Below are the change in volume per atom, density of states near the Fermi level, maximum atomic spin moment and distance to the site's neighbours for 8 point defects in crystals that contain boron. All values were calculated with PBE using the unnamed plane-wave code.

```
crystal,crystal structure,defect,change in volume (%),DOS within 0.4 eV of the Fermi level (states/eV per atom),max. spin moment of an atom (μB),mean distance to neighbours (Å)
FeCo3B2,Fmm2,"Mn-doped, cell of 36 atoms",0.164,0.900,2.272,2.481
FeB,Pnma,12.5% Co,-0.274,0.766,1.288,2.123
Fe2CoNiB4,Pm,"Mn-doped, cell of 32 atoms",0.394,0.561,1.309,2.139
VFeB2,Amm2,"Cu-doped, cell of 28 atoms",0.617,0.552,1.601,2.249
FeNiB2,Pmn2_1,12.5% Mn,0.710,0.533,1.034,2.126
ScNb2VB4,Amm2,"Mn-doped, cell of 32 atoms",-0.548,0.466,1.228,2.311
Ta2VB6,R-3m,"Fe-doped, cell of 36 atoms",0.224,0.404,2.471,2.406
Al2FeB6,R-3m,6.25% Ge,0.849,0.211,1.760,2.411
```

At the top of the range of distance to the site's neighbours is Mn-doped FeCo3B2 with 2.481 Å. At the bottom is FeB with 12.5% Co with 2.123 Å. In most cases, a crystal with a larger distance to the site's neighbours also has a larger maximum atomic spin moment. Mn-doped ScNb2VB4 goes against this tendency. Its distance to the site's neighbours is larger than that of Mn-doped Fe2CoNiB4 (2.311 Å against 2.139 Å), yet its maximum atomic spin moment, 1.228 μB, is smaller than the 1.309 μB of Mn-doped Fe2CoNiB4.